Calculated with PBE in GPAW, the electron affinity, surface energy and ionisation energy of 8 films with (11-20) faces that contain carbon are collected in the table below.

| crystal | crystal structure | film | electron affinity (eV) | surface energy (J/m²) | ionisation energy (eV) |
|---|---|---|---|---|---|
| WSiC2(11-20) | R3m | 6.2 Å | 4.6 | 1.9 | 4.68 |
| SiGe6C(11-20) | P3m1 | 9.6 Å | 4.4 | 0.6 | 4.42 |
| TiSiC2(11-20) | P6_3mc | 4.9 Å | 4.2 | 2.1 | 4.35 |
| GeSn2C(11-20) | P3m1 | 3.9 Å | 4.1 | 0.4 | 4.16 |
| NbSiC2(11-20) | R3m | 6.4 Å | 4.0 | 1.7 | 4.09 |
| Na2PtC2(11-20) | P-3m1 | 9.1 Å | 3.3 | 0.4 | 3.45 |
| Rb2PdC2(11-20) | P-3m1 | 8.2 Å | 1.9 | 0.3 | 2.65 |
| Rb4AuIrC4(11-20) | P-3m1 | 5.5 Å | 0.8 | 0.2 | 1.12 |

The order by electron affinity and the order by ionisation energy are identical, without exception. The largest electron affinity in the table belongs to WSiC2(11-20), at 4.6 eV, and the smallest to Rb4AuIrC4(11-20), at 0.8 eV. Of the crystals listed, 4 contain silicon. Their mean electron affinity is 4.3 eV, while that of the others is 2.5 eV.